## Results for point defects in crystals that contain silicon: density of states near the Fermi level and change in volume per atom

Below are 14 point defects in crystals that contain silicon with their density of states near the Fermi level and change in volume per atom. All values were calculated with r2SCAN using the unnamed plane-wave code.

```
crystal     crystal structure                      defect  DOS within 0.4 eV of the Fermi level (states/eV per atom)  change in volume (%)
BaSi2               CdI2 type                    5.56% Ta                                                       0.36                 -1.79
NiPdSi2                Pmn2_1  Co-doped, cell of 32 atoms                                                       0.28                 -1.73
Si5Ge3SnC3                 Cm                     16.7% P                                                       0.15                 -0.75
Zr5Si3               P6_3/mcm  As-doped, cell of 32 atoms                                                       0.50                  0.06
HfTiSi2Ge2               F222                      25% Sc                                                       0.36                  0.30
Si4GeC3                 P-43m  Ga-doped, cell of 64 atoms                                                       0.12                  0.33
Ti3SiC2              P6_3/mmc  Al-doped, cell of 48 atoms                                                       0.29                  0.61
NbWSi2C4                 P3m1   B-doped, cell of 32 atoms                                                       0.34                  0.91
Ti3NiSi4                   Pm                    12.5% Ge                                                       0.50                  0.91
Pd2Si                   P-62m  As-doped, cell of 27 atoms                                                       0.19                  1.09
TiSi2                    Fddd  Mg-doped, cell of 36 atoms                                                       0.36                  1.15
ZrTi3Si8                 Amm2                    12.5% Ge                                                       0.27                  1.69
Ni2Si3               P6_3/mmc  Al-doped, cell of 30 atoms                                                       0.26                  2.41
NiSi                     Pnma  Ti-doped, cell of 32 atoms                                                       0.35                  2.53
```

Knowing the density of states near the Fermi level of a crystal here doesn't tell you much about its change in volume per atom. At 2.53 %, the change in volume per atom of Ti-doped NiSi is the largest change in volume per atom here. The smallest change in volume per atom is that of BaSi2 with 5.56% Ta, at -1.79 %.